**A table of elastic constant C44, density of states near the Fermi level and elastic constant C11 for crystals that contain yttrium**

Here we look at 9 crystals that contain yttrium. For each one, the table gives the elastic constant C44, density of states near the Fermi level and elastic constant C11 as calculated with PBE using the unnamed plane-wave code.

```
crystal	C44 (GPa)	DOS within 0.2 eV of the Fermi level (states/eV per atom)	C11 (GPa)
YTaGa6 (I4mm)	57.6	0.33	150.8
YHF (half-Heusler)	44.9	0.43	123.2
YZn (CsCl type)	43.3	1.14	89.9
YGa3 (Cu3Au type)	37.9	0.41	115.8
YTiO3 (cubic perovskite)	35.5	0.39	337.8
LiY6Al (P-6m2)	22.3	1.37	67.7
LiY6In (P-6m2)	21.4	1.46	66.6
YPb3 (Cu3Au type)	18.3	0.62	53.6
YTe (rock salt)	7.3	0.61	156.0
```

Next, compare elastic constant C11 and density of states near the Fermi level. In this table, a higher elastic constant C11 usually goes along with a lower density of states near the Fermi level. Looking closely, LiY6Al and YPb3 do not fit the pattern. The elastic constant C11 is 67.7 GPa for LiY6Al and 53.6 GPa for YPb3, while the density of states near the Fermi level is 1.37 states/eV per atom for LiY6Al and 0.62 states/eV per atom for YPb3, so the density of states near the Fermi level of LiY6Al is higher.